# Antimony-doped crystals that contain germanium: density of states near the Fermi level and substitution energy

The table below lists the density of states near the Fermi level and substitution energy of 13 antimony-doped crystals that contain germanium, all calculated with PBE in the unnamed plane-wave code.

| crystal | crystal structure | defect | DOS within 0.4 eV of the Fermi level (states/eV per atom) | substitution energy (eV) |
|---|---|---|---|---|
| Ti9WGe6 | Amm2 | Sb-doped, cell of 32 atoms | 0.834 | 0.95 |
| CuPdSi2Ge2 | R3m | Sb-doped, cell of 24 atoms | 0.376 | 0.24 |
| FeCu2GeS4 | I-42m | Sb-doped, cell of 32 atoms | 0.376 | 1.07 |
| Pt4Si3Ge | Pm | Sb-doped, cell of 32 atoms | 0.279 | 1.19 |
| GeSn2C | P-4m2 | Sb-doped, cell of 32 atoms | 0.219 | 0.45 |
| WMoSi2Ge2 | Cmmm | Sb-doped, cell of 36 atoms | 0.215 | 1.52 |
| SiGe2Pb | R3m | Sb-doped, cell of 28 atoms | 0.214 | 0.26 |
| W3Si4Ge2 | C2/m | Sb-doped, cell of 27 atoms | 0.212 | 2.32 |
| GeSn | R-3m | Sb-doped, cell of 28 atoms | 0.207 | 0.03 |
| Ge2Sn3C | P3m1 | Sb-doped, cell of 24 atoms | 0.198 | 0.23 |
| Si3Ge5Sn2 | R3m | Sb-doped, cell of 30 atoms | 0.160 | 0.47 |
| Si2GeSnC2 | P3m1 | Sb-doped, cell of 54 atoms | 0.145 | 1.52 |
| SiGe4Sn3 | P-43m | Sb-doped, cell of 32 atoms | 0.139 | 0.52 |

The density of states near the Fermi level runs from 0.139 states/eV per atom for Sb-doped SiGe4Sn3 up to 0.834 states/eV per atom for Sb-doped Ti9WGe6. Sorting by density of states near the Fermi level tells little about substitution energy. The two look unrelated in this set. Sb-doped WMoSi2Ge2 and Sb-doped SiGe2Pb are close in density of states near the Fermi level, 0.215 states/eV per atom against 0.214 states/eV per atom. In substitution energy they sit well apart, 1.52 eV against 0.26 eV.